For this report, the density, volume per atom and formation energy of 11 crystals of space group R-3m that contain molybdenum were calculated with PET-MAD-S 1.6 using UPET, and the results are collected in the following table. While the other values come from the calculations, the mean atomic mass is fixed by the formula of each crystal.

\begin{tabular}{lrrrr}
\hline
crystal & density (g/cm³) & volume per atom (Å³) & formation energy (eV/atom) & mean atomic mass (u) \\
\hline
Ti4MoC5 & 5.64 & 10.23 & -0.86 & 34.7 \\
TiMoC2 & 6.83 & 10.20 & -0.55 & 42.0 \\
ZrMoN2 & 8.08 & 11.05 & -1.07 & 53.8 \\
Nb3Mo2N5 & 8.51 & 10.56 & -0.73 & 54.1 \\
RuMoN2 & 9.50 & 9.83 & 0.24 & 56.3 \\
Mo2N & 9.56 & 11.92 & -0.39 & 68.6 \\
WMoC2 & 12.14 & 10.39 & 0.17 & 76.0 \\
TaMoSi2 & 8.56 & 16.16 & 0.11 & 83.3 \\
Hf3MoC4 & 11.94 & 11.81 & -0.84 & 84.9 \\
RuMo & 11.13 & 14.69 & 0.16 & 98.5 \\
WMo & 14.27 & 16.28 & 0.48 & 139.9 \\
\hline
\end{tabular}

There is a tendency in the table for a higher formation energy to go together with a higher density, even if not every crystal fits it. One exception can be seen when comparing TaMoSi2 with Hf3MoC4. Although TaMoSi2 has the higher formation energy (0.11 eV/atom against -0.84 eV/atom), its density of 8.56 g/cm³ is lower than that of Hf3MoC4, which is 11.94 g/cm³.